The following table summarises calculated maximum shift of a host atom, defect formation energy, outward shift of the neighbours and density of states near the Fermi level for 10 point defects in crystals that contain tantalum, obtained with PBEsol in the unnamed code.

```
crystal,crystal structure,defect,max. shift of a host atom (Å),defect formation energy (eV),mean outward shift of neighbours (Å),DOS within 0.4 eV of the Fermi level (states/eV per atom)
HfTa2Nb3N6,Amm2,"Ta-on-Nb antisite (site 2 of 3), cell of 24 atoms",0.01,0.1,-0.013,0.27
Ta3V3B4,P2/m,"Ta vacancy (12-fold site), cell of 29 atoms",0.09,3.6,-0.017,0.45
HfTaN2,Amm2,"N vacancy (site 2 of 2), cell of 35 atoms",0.04,3.1,-0.001,0.33
Ta4WMo5,P4/mmm,"Ta vacancy (site 2 of 2), cell of 39 atoms",0.04,5.0,-0.032,0.67
TiTaCN,R3m,"N-on-C antisite, cell of 28 atoms",0.02,-1.3,0.016,0.34
ZrTa2Nb3N6,Cm,"N vacancy (next to 5 Nb and 1 Zr), cell of 35 atoms",0.05,2.9,0.002,0.31
Hf2Ta3C5,Immm,"Ta-on-Hf antisite, cell of 30 atoms",0.04,0.7,-0.032,0.28
Ti3Ta3Al2C4,P3m1,"C vacancy (site 2 of 4), cell of 47 atoms",0.06,2.7,0.051,0.40
TaWMo2N4,P-6m2,"W-on-Mo antisite, cell of 32 atoms",0.02,0.5,-0.010,0.33
ZrTaC2,R-3m,"Ta vacancy, cell of 27 atoms",0.11,6.9,0.106,0.26
```

The defect formation energy and the maximum shift of a host atom broadly rise together. Where the defect formation energy is higher, the maximum shift of a host atom is usually larger too. The trend does not hold for every pair. For the Ta vacancy in Ta4WMo5 the defect formation energy is 5.0 eV, higher than the 2.7 eV of the C vacancy in Ti3Ta3Al2C4, but the maximum shift of a host atom of the Ta vacancy in Ta4WMo5 is 0.04 Å, which is smaller than the 0.06 Å found for the C vacancy in Ti3Ta3Al2C4.

Separating the table into the 5 crystals that contain nitrogen and the rest gives mean values of the maximum shift of a host atom of 0.03 Å and 0.07 Å respectively. Of the crystals listed, the Ta vacancy in ZrTaC2 has the largest maximum shift of a host atom (0.11 Å), while the smallest maximum shift of a host atom belongs to the Ta-on-Nb antisite in HfTa2Nb3N6 (0.01 Å). The energies listed are for neutral defects, where atoms are exchanged with the pure elements.